I calculated the minimum direct gaps of 7 crystals with the rock-salt structure with RPBE, using Elk 10.4.9, and put the results in the table below. Before these calculations, the geometries had already been relaxed with r2SCAN. The mean atomic mass in the table is taken from the formula and is not a calculation result.

```
crystal	mean atomic mass (u)	minimum direct gap (eV)
LiCl	21.2	6.71
LiI	66.9	4.48
RbI	106.2	4.16
BaS	84.7	2.49
KI	83.0	4.25
AlN	20.5	5.69
NaI	74.9	3.92
```

LiCl has the largest minimum direct gap in the table at 6.71 eV, and BaS has the smallest minimum direct gap at 2.49 eV. Crystals with a larger minimum direct gap mostly have a lower mean atomic mass, though not in every case. One case that doesn't fit is LiCl compared with AlN. The minimum direct gap of LiCl is 6.71 eV and that of AlN is 5.69 eV, but the mean atomic mass of LiCl (21.2 u) is higher than the 20.5 u of AlN. In the series LiI 4.48 eV, NaI 3.92 eV, KI 4.25 eV, RbI 4.16 eV, where only one element changes down a group, the minimum direct gap goes up at some steps and down at others.